**Results for crystals of space group P4/mmm that contain oxygen: calculated density and mean nearest-neighbour distance**

Listed below are the density and mean nearest-neighbour distance of 15 crystals of space group P4/mmm that contain oxygen, as obtained from calculations at the PET-MAD-S 1.6+D3(BJ) level with UPET 0.3.1. Unlike the other columns, the mean atomic mass is not a result of the calculations but is obtained from the formula of each crystal.

| crystal | mean atomic mass (u) | density (g/cm³) | mean nearest-neighbour distance (Å) |
|---|---|---|---|
| Mg2SO | 24.17 | 2.945 | 2.3642 |
| BaTiSO2 | 49.85 | 5.226 | 2.2755 |
| Ba2ZrHfO6 | 64.04 | 7.292 | 2.2580 |
| BaSrHf2O6 | 67.79 | 7.964 | 2.2286 |
| Ba2SrSn3O9 | 57.49 | 6.950 | 2.2097 |
| Sr3Hf2SnO9 | 58.84 | 7.151 | 2.2055 |
| CaTiSO2 | 30.40 | 3.491 | 2.1885 |
| Ba3TiSn2O9 | 56.08 | 6.874 | 2.1830 |
| Ca2ZrSnO6 | 38.61 | 4.808 | 2.1799 |
| Ba2ZrTiO6 | 50.97 | 6.179 | 2.1731 |
| Ba2HfTiO6 | 59.70 | 7.306 | 2.1712 |
| K2NbSbO6 | 38.89 | 5.150 | 2.1488 |
| Sr2HfTiO6 | 49.76 | 6.446 | 2.1369 |
| BaSrTi2O6 | 41.67 | 5.665 | 2.1296 |
| MgZnO2 | 30.42 | 5.378 | 2.1088 |

With a density of 7.964 g/cm³, BaSrHf2O6 stands at the top of the set. Mg2SO stands at the bottom, with 2.945 g/cm³. A positive relation between density and mean atomic mass is apparent. Crystals whose density is higher generally have a higher mean atomic mass, though not in every case. BaSrTi2O6 and BaTiSO2 go against this tendency. BaSrTi2O6 has the higher density of the two (5.665 g/cm³ against 5.226 g/cm³). Yet its mean atomic mass is lower: 41.67 u against 49.85 u. Although the atoms of BaTiSO2 are heavier, it is the less dense of the two. This follows from the volume per atom, which is 15.841 Å³ for BaTiSO2 against 12.214 Å³ for BaSrTi2O6.